The table lists the Fermi velocity and lattice parameter c of 11 crystals of space group P4/mmm that contain sulfur, calculated with PBEsol in VASP 6.6.1.

| crystal | mean Fermi velocity (×10⁵ m/s) | c (Å) |
|---|---|---|
| CdSnSeS | 7.425 | 5.604 |
| ZnPbSeS | 7.205 | 5.746 |
| Hg2TeS | 6.929 | 5.745 |
| BeHgS2 | 6.754 | 5.140 |
| CdPbSeS | 6.717 | 5.841 |
| HgPbTeS | 6.634 | 6.332 |
| HgPbSeS | 6.236 | 5.890 |
| Hg2SeS | 6.007 | 5.649 |
| TaSF2 | 5.204 | 4.666 |
| NbSF2 | 5.036 | 4.677 |
| Ce2TeS | 1.000 | 5.966 |

The lattice parameter c and the Fermi velocity did not follow each other in any evident way. The extremes of the Fermi velocity were 7.425 ×10⁵ m/s for CdSnSeS and 1.000 ×10⁵ m/s for Ce2TeS.